# Exercise: substitution energy and distance to the site's neighbours for a set of zinc-doped crystals that contain aluminium

We calculated the substitution energy and distance to the site's neighbours for 13 zinc-doped crystals that contain aluminium with PBEsol in the unnamed code. The results are given in the table.

```
crystal      crystal structure                      defect  substitution energy (eV)  mean distance to neighbours (Å)
VAlFe2                 Heusler  Zn-doped, cell of 32 atoms                     1.402                            2.492
TiAl4Mo                   Amm2  Zn-doped, cell of 36 atoms                     0.229                            2.789
Mg2AlIn                   P2/m  Zn-doped, cell of 32 atoms                    -0.036                            3.094
Al3Ga2SbAs4                R3m  Zn-doped, cell of 40 atoms                     0.726                            2.443
NbAl3                   I4/mmm  Zn-doped, cell of 36 atoms                     0.430                            2.799
AlPt2                     Pnma  Zn-doped, cell of 24 atoms                     1.344                            2.679
AlGaIn2N4                 P2_1  Zn-doped, cell of 32 atoms                     2.343                            2.044
AlGa2In2As5                R3m  Zn-doped, cell of 30 atoms                     0.297                            2.418
Sc9Al3O2                 P-3m1  Zn-doped, cell of 28 atoms                     0.373                            3.074
MnAl12                    Im-3  Zn-doped, cell of 26 atoms                     0.149                            2.755
Sr2NbAlO6                Fm-3m  Zn-doped, cell of 40 atoms                     6.249                            1.988
Zr3AlIn2                P4/mmm  Zn-doped, cell of 24 atoms                     0.423                            2.977
Al3InN4                   P3m1  Zn-doped, cell of 32 atoms                     4.136                            2.011
```

The largest distance to the site's neighbours in the table belonged to Zn-doped Mg2AlIn, at 3.094 Å, while Zn-doped Sr2NbAlO6 had the smallest distance to the site's neighbours, at 1.988 Å. When the crystals were compared by substitution energy and by distance to the site's neighbours, a higher substitution energy was mostly matched by a smaller distance to the site's neighbours. This did not hold for Zn-doped NbAl3 and Zn-doped AlGa2In2As5. Although the substitution energy was higher for Zn-doped NbAl3 (0.430 eV) than for Zn-doped AlGa2In2As5 (0.297 eV), the distance to the site's neighbours of Zn-doped NbAl3 (2.799 Å) was larger than that of Zn-doped AlGa2In2As5 (2.418 Å). The defects were neutral, and their energies were for atoms exchanged with the pure elements.